### Volume per atom and Fermi velocity of crystals of two elements

ABINIT calculations at the PBE level supplied the volume per atom and Fermi velocity of the 9 crystals of two elements collected here.

```
crystal              volume per atom (Å³)  mean Fermi velocity (×10⁵ m/s)
NiRu (P4/mmm)                      12.409                           3.713
Al2W (antifluorite)                18.962                           3.769
NbCu (WC type)                     15.482                           4.796
VC (rock salt)                      9.012                           4.611
VN (NiAs type)                      8.693                           2.411
SnTe (WC type)                     32.891                           6.483
BaSi2 (P6/mmm)                     25.610                           5.468
PdTe2 (CdI2 type)                  25.404                           6.298
CaTl (CsCl type)                   29.686                           8.971
```

Sorting the table by volume per atom reveals a broad trend: crystals with a larger volume per atom mostly have a higher Fermi velocity too. One pair that goes against it is NiRu and VC. Although NiRu has the larger volume per atom, 12.409 Å³ compared with 9.012 Å³, its Fermi velocity of 3.713 ×10⁵ m/s is lower than the 4.611 ×10⁵ m/s of VC.